### Calculated values: minimum direct gap, ionisation energy and electron affinity of films that contain silicon

Below, 13 films that contain silicon with their minimum direct gap, ionisation energy and electron affinity, each value calculated at the PBEsol level in VASP. The input structures are PBE-relaxed.

```
crystal           crystal structure              film  minimum direct gap (eV)  ionisation energy (eV)  electron affinity (eV)
Mg6SiGeSn(100)                 Imm2             4.6 Å                      0.5                     3.9                    3.40
CaAl2SiPb(11-20)               P3m1             4.3 Å                      0.8                     4.3                    3.57
Si3Ge2Sn(100)                  Imm2   8.1 Å, H-capped                      0.8                     4.5                    3.66
Ga2SiTe(11-20)                 P3m1             8.3 Å                      0.9                     4.9                    4.06
Si3Ge(001)                     Cmcm   7.8 Å, H-capped                      1.1                     4.7                    3.52
SiGe2Sn(110)                  I-42d   6.3 Å, H-capped                      1.4                     4.7                    3.52
HfSiO4(010)                    Cmmm            13.1 Å                      1.5                     7.2                    5.70
Si7Ge(010)                     Cmm2   4.7 Å, H-capped                      1.8                     5.1                    4.08
Si2GeSn(11-20)                  R3m   4.1 Å, H-capped                      1.9                     5.0                    3.15
SiGe(11-20)                wurtzite   7.9 Å, H-capped                      2.0                     4.8                    3.15
SiC(10-10)                   P6_3mc  10.7 Å, H-capped                      2.4                     5.0                    2.51
SiGeO4(100)                    Cmmm             6.1 Å                      2.9                     8.2                    5.31
SiO2(110)                    C222_1             4.4 Å                      5.3                     8.4                    3.05
```

Crystals with a larger minimum direct gap tend to have a higher ionisation energy as well, though not without exceptions. The tendency breaks for SiGe(11-20) and HfSiO4(010). Although the minimum direct gap of SiGe(11-20) (2.0 eV) is larger than that of HfSiO4(010) (1.5 eV), the ionisation energy of SiGe(11-20) (4.8 eV) is lower than that of HfSiO4(010) (7.2 eV). The highest ionisation energy in the table belongs to SiO2(110) (8.4 eV), the lowest to Mg6SiGeSn(100) (3.9 eV). The 3 crystals that contain oxygen have a mean ionisation energy of 7.9 eV, the rest a mean of 4.7 eV.